Minimum direct gap and effective electron mass of sheets that contain sulfur

Below are minimum direct gap and effective electron mass for 8 sheets that contain sulfur. All numbers come from GLLB-SC calculations run in GPAW 26.7.0. Relaxation of the structures was done separately, with PBEsol, before the runs listed here.

| crystal | minimum direct gap (eV) | electron mass (mₑ) |
|---|---|---|
| Ba3SO6 | 7.035 | 0.61 |
| Sr3SO6 | 6.674 | 0.63 |
| Pb3SO6 | 4.812 | 0.60 |
| CdS | 3.198 | 0.45 |
| In2Sb2Te2SeS3 | 2.114 | 0.56 |
| BiSb3S6 | 1.734 | 0.19 |
| Bi2Sb2Te2SeS3 | 1.602 | 0.19 |
| Sb2As2Te2SeS3 | 1.440 | 0.30 |

Broadly, where the effective electron mass is larger, the minimum direct gap is larger too. Sb2As2Te2SeS3 and BiSb3S6 go against this: Sb2As2Te2SeS3 has the larger effective electron mass (0.30 mₑ against 0.19 mₑ), yet its minimum direct gap is smaller, 1.440 eV against 1.734 eV. Mean effective electron mass: 0.61 mₑ for the 3 crystals that contain oxygen, 0.34 mₑ for all others.